### Band gap and ionisation energy of films with (10-10) faces

The table below lists the band gap and ionisation energy of 10 films with (10-10) faces, all calculated with PBE in the unnamed plane-wave code.

<table>
<tr><th>crystal</th><th>crystal structure</th><th>film</th><th>band gap (eV)</th><th>ionisation energy (eV)</th></tr>
<tr><td>MgZn3Cd2O6(10-10)</td><td>P31m</td><td>10.2 Å</td><td>1.125</td><td>5.772</td></tr>
<tr><td>GaP(10-10)</td><td>wurtzite</td><td>6.7 Å</td><td>1.565</td><td>5.338</td></tr>
<tr><td>AlAs(10-10)</td><td>wurtzite</td><td>13.9 Å</td><td>1.491</td><td>5.319</td></tr>
<tr><td>AlGa2In3As3P3(10-10)</td><td>P31m</td><td>18.5 Å</td><td>0.689</td><td>4.760</td></tr>
<tr><td>Al5GaAs6(10-10)</td><td>P31m</td><td>6.1 Å</td><td>0.921</td><td>5.418</td></tr>
<tr><td>CaLiAs(10-10)</td><td>P-62m</td><td>18.6 Å</td><td>0.876</td><td>2.958</td></tr>
<tr><td>In6SbAs2P3(10-10)</td><td>P31m</td><td>19.5 Å</td><td>0.407</td><td>4.785</td></tr>
<tr><td>Sc2InN3(10-10)</td><td>P-3m1</td><td>5.6 Å</td><td>0.478</td><td>3.951</td></tr>
<tr><td>MgZn4O5(10-10)</td><td>–</td><td>14 Å, Mg at the surface</td><td>1.120</td><td>5.075</td></tr>
<tr><td>Cd6TeSe2S3(10-10)</td><td>P31m</td><td>6.5 Å</td><td>1.771</td><td>5.791</td></tr>
</table>

On the whole, crystals with a higher ionisation energy also have a larger band gap, though not every pair follows this. Not all crystals follow this pattern. The ionisation energy is higher for In6SbAs2P3(10-10) (4.785 eV) than for CaLiAs(10-10) (2.958 eV), whereas the band gap of In6SbAs2P3(10-10) (0.407 eV) is smaller than that of CaLiAs(10-10) (0.876 eV). Of all the crystals in the table, Cd6TeSe2S3(10-10) has the highest ionisation energy at 5.791 eV, while CaLiAs(10-10) has the lowest ionisation energy at 2.958 eV. With ionisation energy values of 5.319 eV and 5.418 eV, AlAs(10-10) and Al5GaAs6(10-10) are hard to tell apart, but their band gap of 1.491 eV and 0.921 eV sets them clearly apart.